Below you'll find distance to the site's neighbours and change in volume per atom for 10 point defects in crystals that contain boron. These are calculated values (PET-OMAD-S, run in UPET).

```json
[
  {"crystal": "CuBS2", "crystal structure": "I-42d", "defect": "25% Si, +0.5% biaxial strain in the (001) plane", "mean distance to neighbours (Å)": 2.1554, "change in volume (%)": 4.2},
  {"crystal": "AlB2Sb2As", "crystal structure": "P3m1", "defect": "P-doped, cell of 24 atoms", "mean distance to neighbours (Å)": 1.9661, "change in volume (%)": -1.1},
  {"crystal": "Ni2B", "crystal structure": "I4/mcm", "defect": "Cu-doped, cell of 24 atoms", "mean distance to neighbours (Å)": 2.4581, "change in volume (%)": 0.5},
  {"crystal": "LiGeBO4", "crystal structure": "I-4", "defect": "Hg-doped, −1.2% biaxial strain in the (001) plane, cell of 56 atoms", "mean distance to neighbours (Å)": 2.1848, "change in volume (%)": 1.9},
  {"crystal": "MoB2", "crystal structure": "R-3m", "defect": "O-doped, cell of 24 atoms", "mean distance to neighbours (Å)": 2.1406, "change in volume (%)": 0.9},
  {"crystal": "B3AsN2", "crystal structure": "P3m1", "defect": "Se-doped, cell of 24 atoms", "mean distance to neighbours (Å)": 1.9704, "change in volume (%)": 0.6},
  {"crystal": "LiBC", "crystal structure": "P6_3/mmc", "defect": "Mg-doped, cell of 54 atoms", "mean distance to neighbours (Å)": 2.3504, "change in volume (%)": 0.7},
  {"crystal": "NbB2", "crystal structure": "P6/mmm", "defect": "Hf-doped, +1.2% biaxial strain in the (0001) plane, cell of 24 atoms", "mean distance to neighbours (Å)": 2.4497, "change in volume (%)": 0.2},
  {"crystal": "Ga5InBAs7", "crystal structure": "R3m", "defect": "5% Be", "mean distance to neighbours (Å)": 2.2699, "change in volume (%)": -1.0},
  {"crystal": "BaLaCuBO5", "crystal structure": "P4bm", "defect": "Ag-doped, cell of 36 atoms", "mean distance to neighbours (Å)": 2.1029, "change in volume (%)": 2.1}
]
```

As far as this table goes, the distance to the site's neighbours doesn't follow the change in volume per atom in any consistent way. The mean distance to the site's neighbours is 2.0688 Å among the 3 crystals that contain arsenic and 2.2631 Å among the remaining ones. At the top end for distance to the site's neighbours is Cu-doped Ni2B with 2.4581 Å. At the bottom is P-doped AlB2Sb2As with 1.9661 Å.